**The densities of crystals of two elements**

The values in the table come from r2SCAN calculations in VASP 6.6.1 and give the densities of 12 crystals of two elements. We take the mean atomic mass directly from the formula rather than from the calculations.

| crystal | structure | density (g/cm³) | mean atomic mass (u) |
|---|---|---|---|
| MnAl12 | Im-3 | 3.094 | 29.1 |
| GaSi | I-4m2 | 4.830 | 48.9 |
| NbSi2 | P6_422 | 5.674 | 49.7 |
| CaGe2 | CdI2 type | 4.453 | 61.8 |
| Ta2O5 | Cm | 8.153 | 63.1 |
| CoAs | NiAs type | 8.277 | 66.9 |
| TiNb | WC type | 6.542 | 70.4 |
| YGa6 | Pm-3m | 4.216 | 72.5 |
| ZrAs | rock salt | 6.776 | 83.1 |
| Ag4Mo | I4/m | 10.038 | 105.5 |
| SnSb | Pmna | 7.031 | 120.2 |
| RhIr | Pmm2 | 17.484 | 147.6 |

On the whole, the density rises with the mean atomic mass, with some exceptions. An exception is YGa6: its mean atomic mass of 72.5 u is higher than that of NbSi2 (49.7 u), while its density of 4.216 g/cm³ is lower than that of NbSi2 (5.674 g/cm³). Heavier atoms alone would make YGa6 denser than NbSi2. The larger room they take up, 28.539 Å³ per atom compared with 14.543 Å³, reverses this and makes YGa6 the less dense of the two. Likewise, ZrAs has a higher mean atomic mass than CoAs (83.1 u versus 66.9 u) and still has a density that is lower, with 6.776 g/cm³ against 8.277 g/cm³. What makes ZrAs less dense than CoAs is the space its atoms occupy, 20.357 Å³ per atom against 13.428 Å³. This more than compensates for their higher mean mass. The density is highest for RhIr, at 17.484 g/cm³, and lowest for MnAl12, at 3.094 g/cm³.